Below are PBEsol values of effective hole mass, band gap and effective electron mass for 10 crystals that contain oxygen, all calculated with Quantum ESPRESSO.

| crystal | structure | hole mass (mₑ) | band gap (eV) | electron mass (mₑ) |
|---|---|---|---|---|
| Mg2ZnCd5O8 | Cm | 0.4 | 0.4 | 0.1 |
| Mg2Zn3Cd3O8 | Pm | 0.4 | 0.5 | 0.1 |
| NaSbSeO | R3m | 1.1 | 1.3 | 0.3 |
| BaAu2O2 | I4_1/amd | 0.4 | 1.5 | 0.3 |
| ZrSi2SnO8 | Immm | 1.6 | 2.4 | 0.4 |
| BaCaZrTiO6 | F-43m | 1.2 | 2.4 | 0.6 |
| Sr4ZrTi3O12 | Pmmm | 1.3 | 2.0 | 0.6 |
| NaLiHf4Bi2O12 | Pm | 0.9 | 3.4 | 0.9 |
| Zr3Si2O10 | C2/m | 1.5 | 2.7 | 1.4 |
| YSc3O6 | R3 | 1.1 | 4.3 | 1.6 |

The largest band gap in the table belongs to YSc3O6 (4.3 eV), the smallest band gap to Mg2ZnCd5O8 (0.4 eV). The effective electron mass is usually larger where the band gap is larger. Compared with Sr4ZrTi3O12, ZrSi2SnO8 has a larger band gap (2.4 eV versus 2.0 eV) and yet a smaller effective electron mass (0.4 mₑ versus 0.6 mₑ).